### Minimum direct gap and effective hole mass computed for crystals that contain selenium

Below you will find 15 crystals that contain selenium, each with its minimum direct gap and effective hole mass as calculated in VASP 6.6.1 with r2SCAN+rVV10. The structures were not relaxed with the same method. That step had been done with PBE+D3(BJ) beforehand.

```
crystal            minimum direct gap (eV)  hole mass (mₑ)
BiSbSe3 (C2/m)                        0.36            0.22
Bi4TeSe4O (Cm)                        0.40            0.28
InBi2SbSe6 (R3m)                      0.46            0.34
ZrHf3Se8 (P-3m1)                      0.66            0.40
In3TeSeS (Cm)                         0.69            0.23
In6Se5S (Cm)                          0.77            0.20
In4TeSeS2 (Cm)                        0.87            0.26
Zr3Se2S4 (C2/m)                       1.02            0.58
Ta2Se5 (Pmmn)                         1.08            0.86
Zr2Se3S (P3m1)                        1.19            0.27
HfSnSe4 (P-3m1)                       1.26            0.52
ZrSn4Se2S8 (P3m1)                     1.32            0.60
MoTeSe (R3m)                          1.43            0.98
Ga2SeS (P3m1)                         1.55            0.34
PtSn2SeS5 (P3m1)                      1.58            1.13
```

The minimum direct gap and the effective hole mass mostly move together in this table, with a larger minimum direct gap usually meaning a larger effective hole mass. The tendency does not hold for Ga2SeS and Ta2Se5. Although Ga2SeS has a larger minimum direct gap (1.55 eV against 1.08 eV), its effective hole mass (0.34 mₑ) is smaller than that of Ta2Se5 (0.86 mₑ). Ga2SeS and PtSn2SeS5 have nearly the same minimum direct gap (1.55 eV and 1.58 eV), but their effective hole mass differs clearly: 0.34 mₑ against 1.13 mₑ.